# Table of band gap, mean nearest-neighbour distance and density for crystals of space group P1 that contain phosphorus

The following table holds the band gap, mean nearest-neighbour distance and density of 8 crystals of space group P1 that contain phosphorus. The values come from calculations in GPAW 26.7.0 with PBEsol. The calculations do not determine the mean atomic mass, which the formula gives.

```
crystal       band gap (eV)  mean atomic mass (u)  mean nearest-neighbour distance (Å)  density (g/cm³)
Cd2Ge2Bi2AsP           0.00                 111.7                               2.5099            6.581
CdGeAsP                0.00                  72.7                               2.4087            5.006
Zn2Sn2SbAsP2           0.15                  78.4                               2.4437            5.234
Be2SiGeAs3P            0.53                  46.8                               2.2307            4.161
Be2SiGeAs2P2           0.56                  41.3                               2.2160            3.793
Be2SiGeAsP3            0.61                  35.8                               2.2024            3.395
Na6AsPSe4S4            0.96                  43.0                               2.4487            3.160
LiZnPTeSe3             1.09                  66.8                               2.3339            4.329
```

The mean band gap is 0.34 eV among the 5 crystals that contain germanium and 0.73 eV among the others. The density and the band gap tend to move in opposite directions: where the density is higher, the band gap is mostly smaller. Compared with Be2SiGeAs2P2, LiZnPTeSe3 has a higher density (4.329 g/cm³ against 3.793 g/cm³) but a band gap that is larger (1.09 eV against 0.56 eV). This pair runs against the tendency.